What follows are 9 crystals of space group P4/nmm with their lattice parameter a, minimum direct gap, effective hole mass and formation energy. Every value comes from our own rev-vdW-DF2 calculations in VASP.

| crystal | a (Å) | minimum direct gap (eV) | hole mass (mₑ) | formation energy (eV/atom) |
|---|---|---|---|---|
| Pb2SeS | 4.2867 | 0.327 | 0.129 | -0.61 |
| ZnSnO2 | 3.8866 | 1.529 | 0.685 | -1.30 |
| MgPbO2 | 3.9974 | 1.797 | 1.086 | -1.87 |
| BaSnO2 | 4.3694 | 2.316 | 1.760 | -1.89 |
| CsLiSe | 4.6588 | 2.343 | 0.968 | -1.26 |
| BiClO | 3.9133 | 2.914 | 1.159 | -1.46 |
| CaSnCl4 | 5.3294 | 3.135 | 1.520 | -1.69 |
| SrGeCl4 | 5.1542 | 3.142 | 1.415 | -1.73 |
| CaGeCl4 | 5.1094 | 3.229 | 1.281 | -1.59 |

- If you sort by effective hole mass, you will see the formation energy fall as the effective hole mass rises for most of the crystals, though not for every one.
- An exception to watch for is CaSnCl4. Its effective hole mass of 1.520 mₑ is above the 1.086 mₑ of MgPbO2, and still its formation energy (-1.69 eV/atom) is higher than that of MgPbO2 (-1.87 eV/atom).
- The effective hole mass ranges from 0.129 mₑ for Pb2SeS up to 1.760 mₑ for BaSnO2.